Using PBE+D3(BJ) in VASP, the shear modulus, volume per atom and formation energy were calculated for 10 crystals that contain sulfur, and the results are tabulated below. The mean atomic mass column follows directly from each formula and was not calculated. Not all of these crystals need be makeable, as calculations of this kind do not show that, and some exist only on paper.

| crystal | structure | mean atomic mass (u) | shear modulus (GPa) | volume per atom (Å³) | formation energy (eV/atom) |
|---|---|---|---|---|---|
| In4SeS3 | P3m1 | 79 | 15.73 | 27.12 | -0.5538 |
| GaTlSeS | P3m1 | 96 | 16.36 | 26.03 | -0.3482 |
| Ga2SeS | P-6m2 | 63 | 20.40 | 22.85 | -0.6295 |
| Hf4SeS7 | P3m1 | 85 | 28.14 | 21.91 | -1.6504 |
| BeCdSeS | P3m1 | 58 | 25.02 | 20.48 | -0.5763 |
| ZrS3 | P2_1/m | 47 | 25.85 | 20.24 | -1.3865 |
| ReMoTe2S2 | P3m1 | 100 | 40.34 | 20.02 | -0.3432 |
| HfTiS4 | P-3m1 | 59 | 31.80 | 19.85 | -1.5287 |
| NbS2 | R3m | 52 | 31.58 | 18.49 | -1.1655 |
| TiPtS4 | P2/m | 62 | 29.32 | 18.17 | -0.8475 |

Values of shear modulus range from 15.73 GPa for In4SeS3 to 40.34 GPa for ReMoTe2S2. On the whole, the shear modulus falls as the volume per atom rises. Compare ReMoTe2S2 with TiPtS4: the volume per atom is 20.02 Å³ against 18.17 Å³, so larger for ReMoTe2S2, while the shear modulus of ReMoTe2S2 is higher, 40.34 GPa against 29.32 GPa. Splitting the table, the 5 crystals that contain selenium give a mean shear modulus of 21.13 GPa, and the rest give 31.78 GPa. With volume per atom values of 20.24 Å³ and 20.02 Å³, ZrS3 and ReMoTe2S2 are nearly matched, while their shear modulus values of 25.85 GPa and 40.34 GPa are not.